### Point defects in crystals that contain aluminium: distance to the site's neighbours and maximum gap near the Fermi level

Listed are 9 point defects in crystals that contain aluminium together with their distance to the site's neighbours and maximum gap near the Fermi level. The values were calculated in the unnamed plane-wave code with PBEsol.

```
crystal    crystal structure                                                              defect  mean distance to neighbours (Å)  max. gap near the Fermi level (eV)
AlN                 wurtzite                                                             2.78% O                            1.952                                3.86
Al3InO6                   R3                                          Ge-doped, cell of 40 atoms                            1.929                                3.23
Sr2TaAlO6              Fm-3m                                           S-doped, cell of 40 atoms                            2.230                                3.08
Al4Bi2O9                Pbam                                          Zn-doped, cell of 30 atoms                            2.047                                2.58
AlGaInP3              C222_1                                          Cd-doped, cell of 24 atoms                            2.507                                1.36
GaAlP2                Pmc2_1                                           C-doped, cell of 32 atoms                            1.997                                1.32
Ga3AlN4                 P3m1  Pb-doped, +3% biaxial strain in the (0001) plane, cell of 32 atoms                            2.229                                1.21
Al4Ga3P7                 R3m                                          Zn-doped, cell of 42 atoms                            2.349                                1.15
Al4SbAs3               P-42m                   6.25% Si, +1.5% biaxial strain in the (001) plane                            2.470                                0.40
```

The largest distance to the site's neighbours in the table belongs to Cd-doped AlGaInP3 (2.507 Å), the smallest to Ge-doped Al3InO6 (1.929 Å). Taken as a whole, the data suggest that a larger distance to the site's neighbours is usually accompanied by a smaller maximum gap near the Fermi level. The tendency does not hold for S-doped Sr2TaAlO6 and C-doped GaAlP2. With a distance to the site's neighbours of 2.230 Å, S-doped Sr2TaAlO6 exceeds C-doped GaAlP2 (1.997 Å) in this respect, but its maximum gap near the Fermi level of 3.08 eV is larger than that of C-doped GaAlP2, which is 1.32 eV. The distance to the site's neighbours hardly distinguishes S-doped Sr2TaAlO6 (2.230 Å) from Pb-doped Ga3AlN4 (2.229 Å), whereas the maximum gap near the Fermi level does, being 3.08 eV for the former and 1.21 eV for the latter.